A look at oxygen interstitials through their maximum gap near the Fermi level and maximum shift of a host atom

For 8 oxygen interstitials, we calculated the maximum gap near the Fermi level and maximum shift of a host atom with HSE06, using the unnamed code. The results are collected in the table that follows.

```
crystal      crystal structure                            defect  max. gap near the Fermi level (eV)  max. shift of a host atom (Å)
BaCuN                     C2/c  O interstitial, cell of 37 atoms                                 0.6                           0.35
CsAgC2                P4_2/mmc  O interstitial, cell of 33 atoms                                 3.3                           0.90
SrTiO3                  I4/mcm  O interstitial, cell of 41 atoms                                 3.4                           0.69
Ga4CdO7                   C2/c  O interstitial, cell of 25 atoms                                 3.7                           0.64
SrN6                      Fddd  O interstitial, cell of 57 atoms                                 3.8                           0.81
Sr3GeO5                  P-43m  O interstitial, cell of 37 atoms                                 4.0                           0.14
Y2CN2O2               P6_3/mmc  O interstitial, cell of 43 atoms                                 4.6                           0.89
BaSc2Se4O12                P-1  O interstitial, cell of 39 atoms                                 5.5                           0.43
```

In this table, the maximum gap near the Fermi level and the maximum shift of a host atom show no clear relation to each other. The largest maximum shift of a host atom belongs to the O interstitial in CsAgC2 (0.90 Å), while the O interstitial in Sr3GeO5 has the smallest (0.14 Å).